This table summarises the effective hole mass and band gap of 15 crystals of space group P-43m. The values are not measured but were calculated with PBE in FLEUR. Prior to these calculations, all structures were relaxed with PBEsol.

| crystal | hole mass (mₑ) | band gap (eV) |
|---|---|---|
| ScB3N4 | 1.605 | 2.914 |
| Si5Sn3 | 0.156 | 0.475 |
| Si3SnC4 | 0.601 | 1.758 |
| GaAl3N4 | 0.630 | 3.435 |
| Al4Sb3As | 0.183 | 0.805 |
| Zn4SeS3 | 0.335 | 1.931 |
| Si3C5 | 0.486 | 1.347 |
| SrLiIn3P4 | 0.201 | 0.492 |
| Cd4TeS3 | 0.235 | 0.751 |
| Al3BN4 | 0.770 | 3.369 |
| NaSrIn3P4 | 0.209 | 0.415 |
| Li4SO | 1.711 | 2.763 |
| Li3NbS4 | 2.048 | 2.830 |
| Cd4SeS3 | 0.260 | 0.974 |
| InB3N4 | 0.991 | 3.433 |

The band gap and the effective hole mass rise together in most cases, though not in every pair of crystals. GaAl3N4 departs from this tendency. Its band gap is larger than that of Li4SO (3.435 eV against 2.763 eV), yet its effective hole mass is smaller (0.630 mₑ against 1.711 mₑ).